A table of substitution energy, change in volume per atom and distance to the site's neighbours for phosphorus-doped crystals

Here we have calculated the substitution energy, change in volume per atom and distance to the site's neighbours for 13 phosphorus-doped crystals, using PET-OMAD-S as the method and UPET as the program, and collected the results in a table.

```
crystal   crystal structure                                                               defect  substitution energy (eV)  change in volume (%)  mean distance to neighbours (Å)
Al2SbAs                 R3m                                            P-doped, cell of 28 atoms                      -1.0                 -2.74                             2.39
HgSe            zinc blende                                            P-doped, cell of 54 atoms                       1.0                 -0.64                             2.44
Cu2S               I4_1/amd  P-doped, +0.75% biaxial strain in the (001) plane, cell of 24 atoms                       0.8                 -0.50                             2.24
Si7Sn                 P-43m                                            P-doped, cell of 32 atoms                       0.2                 -0.47                             2.35
Rh3Pb2S2               R-3m                                            P-doped, cell of 28 atoms                       0.5                 -0.36                             2.28
PbS               rock salt                                            P-doped, cell of 32 atoms                       1.5                 -0.28                             2.88
SiGeSn                P-3m1                                            P-doped, cell of 24 atoms                       0.3                 -0.06                             2.46
Cu3N              ReO3 type                                            P-doped, cell of 32 atoms                       0.4                  0.17                             2.23
NbC               rock salt                                            P-doped, cell of 54 atoms                       0.8                  1.74                             2.43
Ta2NbC3              I4/mmm                                            P-doped, cell of 30 atoms                       1.1                  3.02                             2.43
Si4GeC3               P-4m2                                            P-doped, cell of 32 atoms                       1.4                  3.97                             2.20
CaN2                 I4/mmm                                            P-doped, cell of 24 atoms                       1.1                  4.50                             1.60
Si5C                   P3m1                                            P-doped, cell of 24 atoms                      -1.7                  4.72                             2.40
```

For these crystals, the substitution energy varies without any clear link to the change in volume per atom. The defect energies shown are for neutral defects, with atoms exchanged with the pure elements.